# Crystals that contain cobalt, calculated Fermi velocity and net spin moment per atom

For 7 crystals that contain cobalt, Quantum ESPRESSO calculations at the r2SCAN level give the Fermi velocity and net spin moment per atom shown below. Structures were relaxed beforehand with PBE.

```
crystal   structure  mean Fermi velocity (×10⁵ m/s)  net moment per atom (μB)
FeCo           R-3m                             3.8                       2.3
CoRu      CsCl type                             5.1                       2.1
MnCoNiRu       Pmmm                             2.9                       1.7
FeCoNiPt       Pmmm                             3.9                       1.6
CoRu           R-3m                             4.8                       1.5
CoRu          P-3m1                             3.7                       0.9
AlCo           R-3m                             4.0                       0.7
```

Net spin moment per atom ranges from 0.7 μB for AlCo to 2.3 μB for FeCo. In this table, Fermi velocity and net spin moment per atom show no clear relation.